**Calculated minimum direct gaps for crystals of three elements**

Below are 13 crystals of three elements. Their minimum direct gaps come from WC calculations carried out in FLEUR MaX-R8.1. A relaxation with PBE preceded these calculations and fixed the structures. The mean atomic mass is not a result of the calculations. It follows from the formula.

```
crystal         structure  mean atomic mass (u)  minimum direct gap (eV)
Ba3BiP              P-6m2                   130                      0.5
KPbCl3   cubic perovskite                    71                      2.0
PbTiO3   cubic perovskite                    61                      1.6
LiBiO3                R-3                    53                      1.3
SrSnO3   cubic perovskite                    51                      1.7
Ca2SeS              P-6m2                    48                      2.7
BaTiO3               P4mm                    47                      2.3
Na3IO               Pm-3m                    42                      2.0
Sc2InN3              C2/m                    41                      1.3
Mg2SeS               P3m1                    40                      2.6
LiIO3                P6_3                    36                      3.7
CdAl2O4            spinel                    33                      2.6
Li2ZrF6             P-31m                    24                      6.8
```

Comparing any two crystals, the one with the larger minimum direct gap usually has the lower mean atomic mass. KPbCl3 and Sc2InN3 go against this tendency: KPbCl3 has the larger minimum direct gap (2.0 eV against 1.3 eV), yet its mean atomic mass, 71 u, is higher than that of Sc2InN3, 41 u.